Calculated values only: bulk modulus and volume per atom of 9 crystals that contain tin, obtained with UPET 0.3.1 at the PET-MAD-S 1.6 level.

| crystal | bulk modulus (GPa) | volume per atom (Å³) |
|---|---|---|
| SnNF (half-Heusler) | 166 | 11.77 |
| CuAg2Sn (Pmmn) | 90 | 17.29 |
| Si10SnC (Cm) | 91 | 19.26 |
| Pt7Sn (Fm-3m) | 233 | 15.84 |
| Si5Ge3SnC3 (Pm) | 105 | 16.36 |
| TiWSn4 (Fdd2) | 90 | 21.22 |
| BaSnO3 (cubic perovskite) | 153 | 14.09 |
| Si5Ge5SnC (Pm) | 82 | 20.31 |
| CuAu2Sn (P4mm) | 97 | 17.87 |

Sorting by bulk modulus puts the crystals roughly, but not strictly, in order of falling volume per atom. Compare Si10SnC with CuAg2Sn. The bulk modulus of Si10SnC is 91 GPa, that of CuAg2Sn 90 GPa, and yet the volume per atom of Si10SnC (19.26 Å³) is larger than that of CuAg2Sn (17.29 Å³).